Computed effective hole mass, effective electron mass, lattice parameter a and lattice parameter b for a set of crystals of space group Pm that contain selenium

Listed below are 8 crystals of space group Pm that contain selenium with their effective hole mass, effective electron mass, lattice parameter a and lattice parameter b, calculated in GPAW 26.7.0 at the PBE+D3(BJ) level.

| crystal | hole mass (mₑ) | electron mass (mₑ) | a (Å) | b (Å) |
|---|---|---|---|---|
| GaIn3Se4 | 0.1 | 0.07 | 6.868 | 3.9571 |
| AlGa2In5Te3Se5 | 0.1 | 0.08 | 7.006 | 4.0347 |
| GaInSe2 | 0.2 | 0.09 | 6.760 | 3.8960 |
| GaInSeS | 0.2 | 0.12 | 6.611 | 3.8203 |
| AlGaIn2Se2S2 | 0.3 | 0.16 | 6.599 | 3.8058 |
| ZrHfSeS5 | 0.6 | 0.30 | 5.041 | 3.6156 |
| Al4Te2SeS | 0.5 | 0.50 | 6.644 | 3.8669 |
| Sc3SbTe3Se3 | 0.3 | 0.85 | 6.949 | 3.9969 |

The sequence of crystals by lattice parameter b matches their sequence by lattice parameter a entry for entry. These results do not establish that all listed crystals can be made, and some of them are known only on paper.